For 7 crystals that contain zirconium, the following table gives the density of states near the Fermi level, volume per atom, formation energy and density as calculated with optPBE-vdW in VASP 6.6.1.

| crystal | DOS within 0.2 eV of the Fermi level (states/eV per atom) | volume per atom (Å³) | formation energy (eV/atom) | density (g/cm³) |
|---|---|---|---|---|
| ZrHfN2 (P6_3/mmc) | 0.09 | 12.05 | -1.93 | 10.3 |
| Zr5Se3S (Cm) | 0.66 | 22.01 | -1.21 | 6.1 |
| ZrTiW2N2 (Amm2) | 0.70 | 13.45 | -0.72 | 11.0 |
| ZrMoTe2S2 (P-6m2) | 0.65 | 23.56 | -0.70 | 5.9 |
| ZrNbW2N2 (Amm2) | 0.63 | 13.81 | -0.61 | 11.6 |
| ZrVW2N2 (Amm2) | 0.62 | 13.04 | -0.58 | 11.4 |
| ZrW2MoN2 (Amm2) | 0.64 | 13.50 | -0.44 | 11.9 |

No crystal here goes above the formation energy of ZrW2MoN2, which is -0.44 eV/atom, or below that of ZrHfN2, which is -1.93 eV/atom. As a rule of thumb, the density tends to be higher where the formation energy is higher. There are exceptions. Not every crystal fits, though. ZrMoTe2S2 has a higher formation energy than ZrHfN2 (-0.70 eV/atom against -1.93 eV/atom), yet a lower density (5.9 g/cm³ against 10.3 g/cm³). On average, the formation energy is -0.59 eV/atom for the 4 crystals that contain tungsten and -1.28 eV/atom for the rest.